The table below lists the bulk modulus, volume per atom, estimated Vickers hardness and Debye temperature of 16 crystals of space group Pmm2 that contain phosphorus. I calculated all values with PBEsol in VASP.

| crystal | bulk modulus (GPa) | volume per atom (Å³) | estimated Vickers hardness (GPa) | elastic Debye temperature (K) |
|---|---|---|---|---|
| Al2In2Sb3P | 53.2 | 29.29 | 4 | 253 |
| In4SbAsP2 | 56.3 | 28.25 | 4 | 245 |
| AlIn5As5P | 58.9 | 26.78 | 4 | 261 |
| Ga4Sb3P | 57.1 | 26.20 | 5 | 281 |
| Al4Sb2AsP | 64.4 | 25.27 | 5 | 341 |
| Al2In2As3P | 66.7 | 24.70 | 5 | 310 |
| AlGaIn2As3P | 65.7 | 24.66 | 5 | 302 |
| AlIn5P6 | 69.8 | 24.47 | 5 | 318 |
| GaInAsP | 67.5 | 23.95 | 6 | 309 |
| Al4SbAsP2 | 73.0 | 23.05 | 6 | 400 |
| Ga4SbAsP2 | 70.3 | 22.64 | 7 | 347 |
| In3BAs2P2 | 69.7 | 22.54 | 4 | 269 |
| Al4As3P | 75.8 | 22.28 | 6 | 410 |
| AlGa5As4P2 | 75.0 | 21.82 | 7 | 369 |
| InBAsP | 88.4 | 18.63 | 6 | 359 |
| B4SbAsP2 | 142.5 | 13.49 | 19 | 717 |

Crystals with a higher bulk modulus mostly have a smaller volume per atom. Compare Al4SbAsP2 with In3BAs2P2. Although Al4SbAsP2 has the higher bulk modulus, 73.0 GPa against 69.7 GPa, its volume per atom of 23.05 Å³ is larger than that of In3BAs2P2, 22.54 Å³. For B4SbAsP2 142.5 GPa, Al4SbAsP2 73.0 GPa, Ga4SbAsP2 70.3 GPa, In4SbAsP2 56.3 GPa, where one element is replaced by the next heavier member of its group, the bulk modulus goes down every time. The highest bulk modulus in the table belongs to B4SbAsP2, at 142.5 GPa, and the lowest to Al2In2Sb3P, at 53.2 GPa. Of the crystals in the table, 3 contain boron. Their mean bulk modulus is 100.2 GPa, while the others average 65.7 GPa.